The table lists the lattice parameter a and density of 13 crystals of space group P4/nmm that contain lead, calculated with PET-OMAD-S in UPET. Unlike the other columns, the mean atomic mass is fixed by the formula and was not calculated.

| crystal | a (Å) | density (g/cm³) | mean atomic mass (u) |
|---|---|---|---|
| KPbSb | 5.40 | 5.32 | 122.7 |
| MgPbO2 | 3.99 | 6.14 | 65.9 |
| PbHCl | 4.00 | 7.26 | 81.2 |
| CaTi2Pb2 | 4.46 | 7.23 | 110.0 |
| LaAgPb2 | 4.66 | 10.27 | 165.3 |
| CaZn2Pb2 | 4.64 | 7.79 | 117.0 |
| LiBe2GePb | 3.90 | 6.11 | 61.0 |
| SnPbSe2 | 4.26 | 7.33 | 121.0 |
| PbSnS2 | 4.12 | 6.56 | 97.5 |
| ZrPbS | 3.98 | 8.56 | 110.2 |
| Pb2SeS | 4.25 | 8.05 | 131.4 |
| PbBrCl | 4.81 | 6.24 | 107.5 |
| Be2Ge2Pb | 4.05 | 7.37 | 74.1 |

The mean atomic mass and the lattice parameter a tend to go up and down together across the table. PbBrCl does not follow this pattern: its lattice parameter a is larger than that of Pb2SeS (4.81 Å against 4.25 Å), yet its mean atomic mass is lower (107.5 u against 131.4 u). PbSnS2 and ZrPbS also run against the trend: PbSnS2 has the larger lattice parameter a (4.12 Å against 3.98 Å), yet its mean atomic mass of 97.5 u is lower than that of ZrPbS (110.2 u). Although the lattice parameter a is nearly equal for MgPbO2 and ZrPbS (3.99 Å against 3.98 Å), their mean atomic mass differs markedly: 65.9 u against 110.2 u.